This entry gives Fermi velocity and density of states near the Fermi level for 16 crystals that contain aluminium. The values come from PBE calculations in FLEUR. The column for mean atomic mass is not computed. It is taken from the chemical formula.

| crystal | mean Fermi velocity (×10⁵ m/s) | DOS within 0.2 eV of the Fermi level (states/eV per atom) | mean atomic mass (u) |
|---|---|---|---|
| Mn2AlW (Heusler) | 2.3 | 0.76 | 80.17 |
| AlCoNiCu (F-43m) | 2.3 | 1.27 | 52.04 |
| TiAlCoMo (F-43m) | 2.4 | 1.09 | 57.43 |
| AlCoNiIr (F-43m) | 2.6 | 0.75 | 84.21 |
| TiAlCoRh (P4mm) | 2.6 | 0.65 | 59.17 |
| TiAl (CsCl type) | 2.7 | 1.18 | 37.42 |
| MnAl2Co (P4/mmm) | 2.8 | 0.67 | 41.96 |
| AlNiWMo (F-43m) | 3.0 | 0.85 | 91.37 |
| TiAl2Co (P4/mmm) | 3.1 | 0.78 | 40.19 |
| Sc2AlGa (Cmmm) | 3.1 | 0.59 | 46.65 |
| AlAgPtIr (P4mm) | 4.7 | 0.66 | 130.54 |
| AlRu2W (P4/mmm) | 4.8 | 0.58 | 103.24 |
| ScZnAlPd (F-43m) | 5.4 | 0.43 | 60.93 |
| Al2CdPd (Heusler) | 7.1 | 0.57 | 68.20 |
| AlCu2Ag (P2/m) | 9.0 | 0.30 | 65.49 |
| AlGa (R-3m) | 13.7 | 0.42 | 48.35 |

There is a tendency here. Crystals with a higher density of states near the Fermi level usually have a lower Fermi velocity. An example that breaks the trend is TiAl2Co, whose density of states near the Fermi level of 0.78 states/eV per atom is higher than the 0.65 states/eV per atom of TiAlCoRh, but whose Fermi velocity of 3.1 ×10⁵ m/s is higher than the 2.6 ×10⁵ m/s of TiAlCoRh. A further case runs against the trend. TiAl has a higher density of states near the Fermi level than Mn2AlW (1.18 states/eV per atom and 0.76 states/eV per atom). Even so, the Fermi velocity of TiAl is higher than that of Mn2AlW (2.7 ×10⁵ m/s and 2.3 ×10⁵ m/s). Crystals that contain nickel number 3. On average their density of states near the Fermi level is 0.96 states/eV per atom. For the remaining crystals it is 0.67 states/eV per atom.